**Crystals that contain zinc: volume per atom, density of states near the Fermi level, density and formation energy**

The table below gives volume per atom, density of states near the Fermi level, density and formation energy for 7 crystals that contain zinc, calculated with r2SCAN using VASP.

| crystal | volume per atom (Å³) | DOS within 0.2 eV of the Fermi level (states/eV per atom) | density (g/cm³) | formation energy (eV/atom) |
|---|---|---|---|---|
| Zn3SiO (Imma) | 14.58 | 0.15 | 5.471 | −0.261 |
| Zn3SiSe (P3m1) | 20.38 | 0.16 | 4.940 | −0.006 |
| SrTiZnNi2 (Amm2) | 18.37 | 0.76 | 5.753 | 0.016 |
| ZnSnSe2 (R-3m) | 22.85 | 0.10 | 6.214 | −0.433 |
| Zn6Bi3As (R-3m) | 25.24 | 0.28 | 7.198 | 0.189 |
| ZnPbS2 (P4mm) | 23.42 | 0.08 | 5.968 | −0.474 |
| Zn3Ag3Sn2 (Pmm2) | 18.74 | 0.27 | 8.388 | 0.114 |

The highest density of states near the Fermi level here is that of SrTiZnNi2, 0.76 states/eV per atom, and the lowest is that of ZnPbS2, 0.08 states/eV per atom. Across the table, a higher formation energy tends to go with a higher density of states near the Fermi level. Zn6Bi3As and SrTiZnNi2 go against this tendency. Zn6Bi3As has the higher formation energy of the two (0.189 eV/atom against 0.016 eV/atom), yet its density of states near the Fermi level (0.28 states/eV per atom) is lower than that of SrTiZnNi2 (0.76 states/eV per atom).